**Net spin moment per atom, degree of spin polarisation near the Fermi level, formation energy and density of states near the Fermi level of crystals that contain germanium**

Calculated values of net spin moment per atom, degree of spin polarisation near the Fermi level, formation energy and density of states near the Fermi level for 9 crystals that contain germanium follow. Method: PBE, program: VASP 6.6.1.

```
crystal           net moment per atom (μB)  degree of spin polarisation (%)  formation energy (eV/atom)  DOS within 0.2 eV of the Fermi level (states/eV per atom)
Co2Pd4SiGe2 (Pm)                     0.178                               43                     -0.3814                                                       0.58
CoWGe (P-62m)                        0.332                               24                      0.0619                                                       1.02
Co4GeBi (P-6m2)                      0.336                               31                      0.2983                                                       1.18
FeSiGe (Ima2)                        0.340                               26                     -0.1444                                                       0.45
CoPdGe (P3m1)                        0.355                               33                      0.0049                                                       0.88
MgCo4Ge (P-6m2)                      0.650                               60                      0.1245                                                       1.69
VFe5Ge2Sn2 (Cm)                      0.874                               12                     -0.0501                                                       0.56
MnGe (P2_13)                         1.002                               27                     -0.1299                                                       0.46
Mn6ZnGe (P4/mmm)                     1.294                               36                      0.0836                                                       1.20
```

As a rule, the entries with higher densities of states near the Fermi level also show higher formation energies. Compare Co2Pd4SiGe2 with MnGe: density of states near the Fermi level 0.58 states/eV per atom and 0.46 states/eV per atom, formation energy -0.3814 eV/atom and -0.1299 eV/atom. Here the higher density of states near the Fermi level comes with the lower formation energy. Of all entries, MgCo4Ge reaches the highest density of states near the Fermi level (1.69 states/eV per atom), while FeSiGe has the lowest (0.45 states/eV per atom).